Computed densities of states near the Fermi level of crystals of three elements

We look at 9 crystals of three elements in this table. The densities of states near the Fermi level were calculated with rev-vdW-DF2, using CP2K. We did not relax the structures with the same method. That step was done with PBEsol. Mean atomic mass comes straight from the chemical formula, not from the calculations.

| crystal | structure | DOS within 0.2 eV of the Fermi level (states/eV per atom) | mean atomic mass (u) |
|---|---|---|---|
| GaGeN2 | P6_3/mmc | 0.35 | 43 |
| ScAuGe | P6_3mc | 0.30 | 105 |
| LaPd2P2 | I4/mmm | 0.29 | 83 |
| ZrTiSi2 | Pmn2_1 | 0.28 | 49 |
| RuOsB4 | Pmm2 | 0.22 | 56 |
| Hf2W2N5 | C2/m | 0.21 | 88 |
| Hf4NbC5 | I4/mmm | 0.21 | 87 |
| MoSi3C4 | P3m1 | 0.17 | 29 |
| AgSiB | P6_3/mmc | 0.14 | 49 |

Sort the crystals by the mean atomic mass, and the density of states near the Fermi level shows no clear pattern. Among the crystals that contain silicon, 3 in all, the mean density of states near the Fermi level is 0.20 states/eV per atom. Among the others it is 0.26 states/eV per atom. GaGeN2 has the highest density of states near the Fermi level in the table, at 0.35 states/eV per atom. AgSiB has the lowest density of states near the Fermi level, at 0.14 states/eV per atom.